Density, mean nearest-neighbour distance and minimum direct gap of crystals of three elements

We calculate the density, mean nearest-neighbour distance and minimum direct gap of 11 crystals of three elements with PBE, running the unnamed code, and collect the results in this table. The calculations do not produce the mean atomic mass. We compute it from the formula.

| crystal | density (g/cm³) | mean nearest-neighbour distance (Å) | mean atomic mass (u) | minimum direct gap (eV) |
|---|---|---|---|---|
| Zn3Te2Se (P3m1) | 5.3 | 2.577 | 88.39 | 0.551 |
| WPbO4 (I4_1/a) | 8.0 | 1.942 | 75.84 | 3.502 |
| Ga5AsP4 (R3m) | 4.2 | 2.391 | 54.74 | 1.101 |
| YIn3O6 (R3) | 6.4 | 2.166 | 52.94 | 1.979 |
| ZnPtF6 (R-3) | 5.8 | 1.978 | 46.81 | 1.986 |
| LiAgO (I4/mmm) | 5.3 | 1.999 | 43.60 | 1.681 |
| SnSe2O6 (P2_1/c) | 4.3 | 1.767 | 41.41 | 3.343 |
| HfSi5C6 (P3m1) | 4.8 | 1.921 | 32.58 | 1.284 |
| ZrSiO4 (P2/c) | 4.4 | 1.824 | 30.55 | 3.818 |
| AlBP2 (R3m) | 2.6 | 2.090 | 24.93 | 1.430 |
| Li8S3O (Pm-3m) | 1.7 | 2.265 | 13.97 | 3.027 |

Li8S3O shows the lowest density (1.7 g/cm³), while WPbO4 shows the highest (8.0 g/cm³). In most cases, a crystal whose density is higher also has a higher mean atomic mass.

The tendency does not hold for LiAgO and Ga5AsP4. Although LiAgO has a higher density (5.3 g/cm³, against 4.2 g/cm³ for Ga5AsP4), its mean atomic mass of 43.60 u is lower than the 54.74 u of Ga5AsP4. The heavier atoms of Ga5AsP4 would raise its density, but each occupies 21.4 Å³, while each atom of LiAgO occupies 13.7 Å³. That difference in volume makes Ga5AsP4 the less dense crystal.

Expect slightly low densities here: PBE usually gives volumes a little larger than measured.